### Calculated band gaps for crystals of two elements

For this part of the report we calculated the band gaps of 8 crystals of two elements using r2SCANh in VASP, and the results are collected in the table. Before these calculations, the crystal structures had been relaxed with r2SCAN+D3(BJ). Only the mean atomic mass is not a calculated result here. It follows from the formula alone.

```
crystal	structure	band gap (eV)	mean atomic mass (u)
As2Se3	Pnma	1.373	77.4
WSe2	P6_3/mmc	1.527	113.9
As2S3	Pnma	1.787	49.2
SiTe2	Ibam	0.922	94.4
H8C13	P-1	0.511	7.8
RuO4	C2/c	3.285	33.0
Sb2Te3	R-3m	0.552	125.3
HfS2	CdI2 type	1.904	80.9
```

Comparing the mean atomic mass with the band gap does not show a clear pattern for these crystals. The largest band gap we found belongs to RuO4, at 3.285 eV. The smallest belongs to H8C13, at 0.511 eV.